What follows is a table of minimum direct gaps for 20 crystals that contain indium, computed with Quantum ESPRESSO at the PBE level. The calculations start from crystal structures that had previously been relaxed with PBEsol. No calculation is needed for the mean atomic mass, which is obtained from the composition given by the formula.

| crystal | minimum direct gap (eV) | mean atomic mass (u) |
|---|---|---|
| Sc2GaInO6 (Cm) | 2.8 | 37.04 |
| MgAlInO4 (Imma) | 2.7 | 32.87 |
| LiInO2 (R-3m) | 2.6 | 38.44 |
| AlInO3 (R3c) | 2.5 | 37.96 |
| AlInC3N6 (R3c) | 2.4 | 23.81 |
| Sc2Al2GaInN6 (C2) | 2.1 | 34.37 |
| TaInC2 (P6_3mc) | 1.7 | 79.95 |
| Al2InP3 (Imm2) | 1.7 | 43.62 |
| InOF (Fddd) | 1.6 | 49.94 |
| Ga5InN6 (Cm) | 1.3 | 45.62 |
| InAgO2 (P6_3/mmc) | 1.1 | 63.67 |
| Al2GaIn4P7 (R3m) | 0.9 | 57.13 |
| Ga3InN4 (P-4m2) | 0.9 | 47.50 |
| In3IBr2 (P-6m2) | 0.8 | 105.19 |
| AlIn4N5 (R-3m) | 0.6 | 55.63 |
| InAlSb2 (Pmn2_1) | 0.5 | 96.33 |
| InB2SbN2 (Cm) | 0.4 | 47.70 |
| Ga3In3Sb2P4 (Cm) | 0.2 | 76.75 |
| In3AsP2 (P3m1) | 0.2 | 80.22 |
| Ga3InB2P6 (P3m1) | 0.2 | 44.29 |

Taken together, the 6 crystals in the table that contain oxygen reach a mean minimum direct gap of 2.2 eV, while the others average 1.0 eV. In general, the mean atomic mass runs against the minimum direct gap: where the minimum direct gap is larger, the mean atomic mass is usually lower. One departure from this trend is TaInC2: its minimum direct gap of 1.7 eV is larger than that of Ga3InB2P6 (0.2 eV), yet its mean atomic mass, 79.95 u, is higher than the 44.29 u of Ga3InB2P6.